Calculated maximum shift of a host atom, maximum gap near the Fermi level and defect formation energy of point defects in crystals that contain tin

This exercise uses 15 point defects in crystals that contain tin. Their maximum shift of a host atom, maximum gap near the Fermi level and defect formation energy come from calculations with PBE in VASP.

```
crystal     crystal structure                                                     defect  max. shift of a host atom (Å)  max. gap near the Fermi level (eV)  defect formation energy (eV)
Mg4SiSnO8                P2/m          Si-on-Mg antisite (6-fold site), cell of 28 atoms                          0.518                                 2.2                          4.99
Mg4SnPbO8               F-43m                               Mg vacancy, cell of 27 atoms                          0.239                                 0.5                          8.95
K2SnAs2S6                 P-3                               As vacancy, cell of 32 atoms                          1.892                                 0.7                          1.39
Sn4SeS7                   R3m                           F interstitial, cell of 25 atoms                          0.830                                 0.6                         -1.23
HfGeSn2O8                Cmm2                  O vacancy (site 3 of 4), cell of 23 atoms                          0.649                                 1.9                          3.70
Si7SnC8                    Pm           C-on-Si antisite (site 5 of 7), cell of 32 atoms                          0.208                                 1.3                          4.30
Si2GeSn3N8                 Pm          Ge-on-Si antisite (site 2 of 2), cell of 28 atoms                          0.115                                 1.1                          2.03
MgZnSn2O6                  R3                        Sn-on-Zn antisite, cell of 40 atoms                          0.214                                 1.4                          1.69
HfSnO4                   Cmmm        O vacancy (next to 2 Hf and 1 Sn), cell of 23 atoms                          0.666                                 2.1                          4.53
Zn2GeSnO6                  R3                          Li interstitial, cell of 41 atoms                          0.423                                 1.1                         -0.54
SrSnO3       cubic perovskite                          Li interstitial, cell of 41 atoms                          0.376                                 1.0                          0.52
SnPbTeS                   R3m                               Sn vacancy, cell of 27 atoms                          0.296                                 0.5                          1.37
SiGeSnN4                   Pm          Si-on-Ge antisite (site 2 of 2), cell of 28 atoms                          0.158                                 1.6                         -2.33
SiGeSn2O8                 I-4                 O vacancy (next to 1 Ge), cell of 23 atoms                          0.312                                 1.0                          3.15
SnPb2SeS2                P3m1  S-on-Pb antisite (next to 3 S and 3 Se), cell of 24 atoms                          0.385                                 0.3                          2.24
```

Is the maximum gap near the Fermi level related to the defect formation energy here? The table shows no clear link. Each defect is neutral. Its energy assumes that atoms are exchanged with the pure elements.